Listed here are 8 point defects in crystals that contain nickel together with their maximum atomic spin moment and density of states near the Fermi level, which were obtained from LDA calculations in SIESTA 5.4.2. Prior to computing the properties, each structure was relaxed with PBEsol.

| crystal | crystal structure | defect | max. spin moment of an atom (μB) | DOS within 0.4 eV of the Fermi level (states/eV per atom) |
|---|---|---|---|---|
| ZnNi | P4/mmm | 6.25% Fe | 1.99 | 0.446 |
| CoNi2Cu3 | P3m1 | 12.5% Ga | 1.48 | 0.818 |
| Fe5Co4Ni | Cmmm | 10% Mn | 2.91 | 0.989 |
| Fe4CoNi3 | Cmmm | 16.7% Pt | 2.50 | 1.111 |
| YNi5 | P6/mmm | Sr-doped, cell of 36 atoms | 0.11 | 1.324 |
| Ni2Pt | P-3m1 | 12.5% Ag, −3% biaxial strain in the (0001) plane | 0.70 | 1.360 |
| NiPd | R-3m | 12.5% In | 0.65 | 1.406 |
| Ni7Au | Fm-3m | Zn-doped, cell of 32 atoms | 0.61 | 1.521 |

In most cases, a higher density of states near the Fermi level goes together with a smaller maximum atomic spin moment. An exception is Fe5Co4Ni with 10% Mn: its density of states near the Fermi level (0.989 states/eV per atom) is higher than that of ZnNi with 6.25% Fe (0.446 states/eV per atom), yet its maximum atomic spin moment, 2.91 μB, is larger than that of ZnNi with 6.25% Fe (1.99 μB).

The 3 crystals that contain cobalt have a mean maximum atomic spin moment of 2.30 μB, compared with 0.81 μB for the rest. The smallest maximum atomic spin moment is found for Sr-doped YNi5 (0.11 μB), the largest maximum atomic spin moment for Fe5Co4Ni with 10% Mn (2.91 μB).